Computed values: substitution energy, change in volume per atom and distance to the site's neighbours of point defects in crystals that contain scandium

In this example, Quantum ESPRESSO and PBEsol were used to calculate the substitution energy, change in volume per atom and distance to the site's neighbours for 14 point defects in crystals that contain scandium, and the results are collected in the table below.

| crystal | crystal structure | defect | substitution energy (eV) | change in volume (%) | mean distance to neighbours (Å) |
|---|---|---|---|---|---|
| YSc2N3 | Immm | Zr-doped, cell of 30 atoms | -1.22 | -1.691 | 2.2471 |
| Sc2Al | P6_3/mmc | Ga-doped, cell of 36 atoms | -0.48 | -0.364 | 3.0486 |
| YScInN3 | Imm2 | Hf-doped, cell of 30 atoms | -0.09 | -1.569 | 2.2349 |
| Sc3InN4 | I4/mmm | Ge-doped, cell of 32 atoms | 0.50 | -1.292 | 2.1895 |
| YSc2InN4 | I-4m2 | Sn-doped, −0.75% biaxial strain in the (001) plane, cell of 40 atoms | 0.63 | -0.295 | 2.2800 |
| Sc2PCl3 | P4/mmm | Hf-doped, cell of 24 atoms | 0.96 | -0.152 | 2.5135 |
| Sc3In2N5 | C2/m | Ti-doped, cell of 30 atoms | 1.39 | -0.969 | 2.1638 |
| Sc2ZrAs2S2 | Pmmm | N-doped, cell of 28 atoms | 1.87 | -0.340 | 2.4244 |
| Sc2InN3 | Immm | Al-doped, cell of 30 atoms | 2.15 | -1.448 | 2.1527 |
| Sc2AlInN4 | Pmm2 | Cd-doped, cell of 32 atoms | 3.93 | 2.454 | 2.3660 |
| Sc2AlN3 | P-3m1 | C-doped, cell of 24 atoms | 4.17 | 1.087 | 2.1683 |
| Sc3AlN4 | Pmmm | C-doped, +0.75% biaxial strain in the (100) plane, cell of 32 atoms | 4.22 | 0.421 | 2.1850 |
| ScAl2GaO6 | R3 | Ge-doped, cell of 40 atoms | 5.41 | 1.589 | 2.0554 |
| ScZnAlO4 | R3m | Hg-doped, cell of 28 atoms | 8.54 | 4.388 | 2.1379 |

As a general pattern, the change in volume per atom tends to be larger where the substitution energy is higher. Some crystals may not follow it. Exceptions do occur, such as Al-doped Sc2InN3 compared with Sn-doped YSc2InN4. With 2.15 eV against 0.63 eV, Al-doped Sc2InN3 has the higher substitution energy, but its change in volume per atom (-1.448 %) is smaller than that of Sn-doped YSc2InN4 (-0.295 %). For a further exception, take Ge-doped Sc3InN4 and Ga-doped Sc2Al. You would expect Ge-doped Sc3InN4, with the higher substitution energy of 0.50 eV against -0.48 eV, to follow the trend. Its change in volume per atom, however, is smaller: -1.292 % for Ge-doped Sc3InN4 compared with -0.364 % for Ga-doped Sc2Al. The defects are neutral, and their energies are for atoms exchanged with the pure elements.